Films that contain oxygen: calculated mean nearest-neighbour distance and work function

Listed below are 9 films that contain oxygen together with their mean nearest-neighbour distance and work function. These values were obtained from PBEsol calculations in Quantum ESPRESSO.

```
crystal           crystal structure                    film  mean nearest-neighbour distance (Å)  work function (eV)
BaSrRuO4(100)                  I4mm                   7.8 Å                               2.1406                2.86
KLaNb2O6(100)                 I-42m                  11.3 Å                               2.0823                2.95
SrFe2O3(100)                   Cmmm                   3.8 Å                               1.9882                3.35
Ir3Ru3S2O10(010)                  –  10 Å, S at the surface                               1.9663                5.35
TiTaO4(110)                  I4_1md                   7.1 Å                               1.9011                4.38
LiTaO3(010)                    Cmcm                   7.5 Å                               1.8530                5.37
VO2(100)                     rutile                  11.3 Å                               1.8389                5.74
CrO2(100)                         –   9 Å, O at the surface                               1.8238                5.98
TiVO4(100)                   Pmn2_1                   7.4 Å                               1.7599                4.73
```

At 5.98 eV, the work function of CrO2(100) is the largest in this set. That of BaSrRuO4(100), at 2.86 eV, is the smallest. As a rule, though not without exceptions, the crystals with the larger mean nearest-neighbour distance are those with the smaller work function. This does not hold for LiTaO3(010) and TiVO4(100). The mean nearest-neighbour distance is 1.8530 Å for LiTaO3(010) and 1.7599 Å for TiVO4(100), whereas the work function is 5.37 eV for LiTaO3(010) and 4.73 eV for TiVO4(100), so that the work function of LiTaO3(010) is larger.